Below are the calculated change in volume per atom and distance to the site's neighbours of 12 bismuth-doped crystals that contain nitrogen. The calculations used PET-OMat-S as implemented in UPET 0.3.1.

| crystal | crystal structure | defect | change in volume (%) | mean distance to neighbours (Å) |
|---|---|---|---|---|
| MgGeN2 | Pna2_1 | Bi-doped, cell of 32 atoms | 3.817 | 2.184 |
| TiW2CN2 | P-6m2 | Bi-doped, cell of 24 atoms | 4.194 | 2.396 |
| TaNbVN3 | R3 | Bi-doped, cell of 24 atoms | 4.153 | 2.406 |
| PtN2 | Pa-3 | Bi-doped, cell of 24 atoms | 5.481 | 2.293 |
| TiTaCN | R3m | Bi-doped, cell of 28 atoms | 3.604 | 2.387 |
| Zr3HfCN3 | Amm2 | Bi-doped, cell of 32 atoms | 2.491 | 2.451 |
| MoN | P6_3/mmc | Bi-doped, cell of 32 atoms | 3.671 | 2.408 |
| Si3Ge2SnN8 | Pm | Bi-doped, cell of 28 atoms | 3.451 | 2.163 |
| KLiSnN2 | P-4m2 | Bi-doped, cell of 30 atoms | 2.297 | 2.288 |
| Ti3MoCN3 | Amm2 | Bi-doped, cell of 32 atoms | 4.337 | 2.337 |
| NbN | WC type | Bi-doped, cell of 36 atoms | 2.413 | 2.443 |
| HfTi3N4 | Cmmm | Bi-doped, cell of 32 atoms | 4.426 | 2.362 |

No clear connection between distance to the site's neighbours and change in volume per atom can be seen among these crystals. In distance to the site's neighbours, the table spans from Bi-doped Si3Ge2SnN8, at 2.163 Å, up to Bi-doped Zr3HfCN3, at 2.451 Å.